The following table gives the reflectance at 589 nm and median optical transition energy for 9 crystals that contain tin. Every entry is the result of a rev-vdW-DF2 calculation performed with VASP.

```
crystal,reflectance at 589 nm (%),median optical transition energy (eV)
Ge3SnO6 (R3),16,6.8
GeSnO3 (R-3),17,6.5
GeSn3O6 (R3),18,6.1
Sn2O3 (R-3),18,5.6
SnPb5O8 (P-1),23,4.9
Mg2ZnSn3O6 (Pm),28,4.8
SnS2 (P6_3mc),33,4.8
SnSe (Pnma),53,2.4
SnS (Cmcm),55,2.5
```

The highest median optical transition energy in the table belongs to Ge3SnO6 and the lowest to SnSe. Looking down the table, I see that the crystals with a higher median optical transition energy mostly show a lower reflectance at 589 nm. I note an exception in SnS and SnSe. Although SnS has a higher median optical transition energy (2.5 eV) than SnSe (2.4 eV), its reflectance at 589 nm of 55 % is higher than the 53 % found for SnSe. I have separated the 6 crystals that contain oxygen from the rest. Their mean median optical transition energy is 5.8 eV, against 3.2 eV for the others.